# Density, elastic constant C33, refractive index and longitudinal speed of sound for crystals of space group P3m1 that contain sulfur

This table collects calculated density, elastic constant C33, refractive index and longitudinal speed of sound for 8 crystals of space group P3m1 that contain sulfur, obtained with PBEsol as implemented in VASP.

| crystal | density (g/cm³) | C33 (GPa) | long-wavelength refractive index | longitudinal speed of sound (km/s) |
|---|---|---|---|---|
| MgCdSeS | 4.1 | 81 | 2.36 | 4.29 |
| MgCd2S3 | 4.0 | 94 | 2.34 | 4.59 |
| ScAgS2 | 4.5 | 126 | 2.98 | 4.90 |
| Be3HgSe2S2 | 5.2 | 183 | 2.60 | 4.97 |
| Mg3CdSeS3 | 3.1 | 87 | 2.18 | 5.03 |
| MgZn2S3 | 3.4 | 127 | 2.32 | 5.57 |
| Zn2Be2SeS3 | 3.9 | 173 | 2.43 | 6.01 |
| ScCuS2 | 4.1 | 165 | 3.32 | 6.08 |

- The density ranges from 3.1 g/cm³ for Mg3CdSeS3 to 5.2 g/cm³ for Be3HgSe2S2.
- Crystals with a higher refractive index mostly have a higher density as well.
- Compared with Be3HgSe2S2, ScCuS2 has the higher refractive index (3.32 against 2.60), but its density, 4.1 g/cm³, is lower than the 5.2 g/cm³ of Be3HgSe2S2.
- Split by whether they contain magnesium, the crystals give mean values of density of 3.6 g/cm³ for the 4 that do and 4.4 g/cm³ for those that do not.